Below are 10 crystals that contain chlorine with their minimum optical phonon frequency, electronic permittivity and maximum zone-centre phonon frequency without LO shift. The values come from calculations with PBE, run in Quantum ESPRESSO 7.5.

```
crystal    structure  min. optical phonon at Γ (cm⁻¹)  electronic relative permittivity  max. phonon at Γ, no LO shift (cm⁻¹)
YBi2ClO4      P4/mmm                               52                               5.5                                   521
LiCl       NiAs type                              110                               3.0                                   435
AlCl3           P321                               42                               3.7                                   374
CsRbHfCl6      F-43m                               18                               2.7                                   316
CaCl2         rutile                               14                               2.7                                   240
CaCl2           Pnnm                               23                               2.7                                   239
CaCl2       fluorite                              141                               3.1                                   186
RbKCl2        P4/mmm                               27                               2.6                                   172
SrCl2       fluorite                              126                               2.9                                   171
Cs2BrCl       P4/mmm                               29                               2.8                                   112
```

Where the minimum optical phonon frequency is higher, the electronic permittivity is mostly higher as well. Compare SrCl2 and AlCl3. The minimum optical phonon frequency is higher for SrCl2 (126 cm⁻¹) than for AlCl3 (42 cm⁻¹). The electronic permittivity is lower for SrCl2 (2.9) than for AlCl3 (3.7). Of these crystals, YBi2ClO4 has the highest electronic permittivity, at 5.5. RbKCl2 has the lowest electronic permittivity, at 2.6.